Listed here are 11 point defects in crystals that contain titanium together with their density of states near the Fermi level and defect formation energy. All values were obtained from rev-vdW-DF2 calculations carried out in VASP.

| crystal | crystal structure | defect | DOS within 0.4 eV of the Fermi level (states/eV per atom) | defect formation energy (eV) |
|---|---|---|---|---|
| TiWSe2S2 | P-6m2 | S-on-W antisite, cell of 24 atoms | 0.51 | 3.98 |
| TiWTe2Se2 | P-6m2 | Se-on-Te antisite, cell of 24 atoms | 0.46 | -0.90 |
| TiMo3Te6Se2 | P3m1 | Se vacancy (next to 3 Mo), cell of 35 atoms | 0.45 | 3.24 |
| HfTiSe2S2 | Pm | S vacancy (next to 1 Hf and 2 Ti), cell of 23 atoms | 0.43 | 2.59 |
| TiMoTe4 | P-6m2 | Li interstitial, cell of 25 atoms | 0.40 | -1.02 |
| TiWSe4 | P-6m2 | Se vacancy (next to 3 W), cell of 23 atoms | 0.39 | 3.47 |
| TiSn2Se6 | C2/m | Sn vacancy, cell of 26 atoms | 0.37 | 1.98 |
| ZrTiSe2S2 | P-3m1 | O interstitial, cell of 25 atoms | 0.34 | 0.77 |
| TiMo3Se4S4 | Pmm2 | Mo-on-Se antisite (next to 2 Mo and 1 Ti), cell of 24 atoms | 0.31 | 3.11 |
| TiMo3S8 | P-6m2 | S vacancy (site 4 of 4), cell of 35 atoms | 0.20 | 3.28 |
| Ti2SnS6 | P-31m | S vacancy, cell of 26 atoms | 0.17 | 0.87 |

Of the crystals listed, the S-on-W antisite in TiWSe2S2 has the highest defect formation energy, at 3.98 eV, and the Li interstitial in TiMoTe4 has the lowest, at -1.02 eV. Within this set, the density of states near the Fermi level does not follow the defect formation energy in any recognizable way. With almost equal defect formation energy values of 3.24 eV and 3.28 eV, the Se vacancy in TiMo3Te6Se2 and the S vacancy in TiMo3S8 nevertheless show distinctly different density of states near the Fermi level values, 0.45 states/eV per atom and 0.20 states/eV per atom. Each defect is neutral, and its energy is taken relative to the pure elements with which atoms are exchanged.